### Table of crystals of two elements with density of states near the Fermi level and Fermi velocity

For 9 crystals of two elements I ran PBE+rVV10L calculations in VASP. The table gives the resulting density of states near the Fermi level and Fermi velocity. I relaxed all crystal structures with PBEsol before these calculations. The mean atomic mass is not a calculated result. It follows from the formula.

| crystal | DOS within 0.2 eV of the Fermi level (states/eV per atom) | mean atomic mass (u) | mean Fermi velocity (×10⁵ m/s) |
|---|---|---|---|
| NbRu (CsCl type) | 1.513 | 96.99 | 3.237 |
| ZrCu (CsCl type) | 1.359 | 77.39 | 2.985 |
| NbRu (P4/mmm) | 1.167 | 96.99 | 4.638 |
| NiSe (NiAs type) | 0.628 | 68.83 | 4.167 |
| Ti2C (R-3m) | 0.616 | 35.91 | 2.936 |
| WMo (Cmme) | 0.543 | 139.90 | 7.415 |
| WN (WC type) | 0.502 | 98.92 | 7.191 |
| ZrN (NiAs type) | 0.340 | 52.62 | 5.715 |
| LaC2 (I4/mmm) | 0.334 | 54.31 | 7.357 |

The Fermi velocity is highest for WMo, with 7.415 ×10⁵ m/s, and lowest for Ti2C, with 2.936 ×10⁵ m/s. Crystals with a higher Fermi velocity mostly have a lower density of states near the Fermi level. Compare NbRu (CsCl type) and Ti2C. The Fermi velocity of NbRu (CsCl type) is higher (3.237 ×10⁵ m/s against 2.936 ×10⁵ m/s), but its density of states near the Fermi level, 1.513 states/eV per atom, is higher than that of Ti2C, 0.616 states/eV per atom. For ZrCu and Ti2C the Fermi velocity is almost equal (2.985 ×10⁵ m/s, 2.936 ×10⁵ m/s). Their densities of states near the Fermi level differ clearly, 1.359 states/eV per atom and 0.616 states/eV per atom.